### Computed values of maximum atomic spin moment, work function and density of states near the Fermi level across films with (001) faces

The table below lists the maximum atomic spin moment, work function and density of states near the Fermi level of 8 films with (001) faces, calculated with LDA in CP2K. The crystal structures used in these calculations had previously been relaxed with PBE.

| crystal | crystal structure | film | max. spin moment of an atom (μB) | work function (eV) | DOS within 0.2 eV of the Fermi level (states/eV per atom) |
|---|---|---|---|---|---|
| MnO(001) | rock salt | 13.3 Å | 4.78 | 2.819 | 0.331 |
| Fe2Ni(001) | I4/mmm | 5.6 Å | 2.94 | 4.310 | 1.059 |
| MnSi(001) | P2_13 | 4.5 Å | 3.21 | 4.419 | 0.637 |
| FeB(001) | Pnma | 4.0 Å | 2.51 | 4.899 | 0.378 |
| MnP(001) | Pnma | 5.9 Å | 2.74 | 5.156 | 0.856 |
| MnSn2Te6(001) | – | 8 Å, Sn at the surface | 3.49 | 5.298 | 0.508 |
| VO2(001) | P4_2/mnm | 4.3 Å | 0.89 | 5.323 | 0.412 |
| Ti3Se2O4(001) | – | 9 Å, Se at the surface | 0.56 | 5.548 | 0.463 |

- The largest maximum atomic spin moment in the table belongs to MnO(001) (4.78 μB), the smallest to Ti3Se2O4(001) (0.56 μB).
- Across the table, the work function tends to decrease as the maximum atomic spin moment increases, though not in every case.
- The tendency does not hold for MnSn2Te6(001) and Fe2Ni(001): with 3.49 μB the maximum atomic spin moment of MnSn2Te6(001) is larger than the 2.94 μB of Fe2Ni(001), while the work function of MnSn2Te6(001), 5.298 eV, is larger than that of Fe2Ni(001), 4.310 eV.
- Among the crystals in the table, 4 contain manganese. Their mean maximum atomic spin moment is 3.56 μB, while that of the rest is 1.72 μB.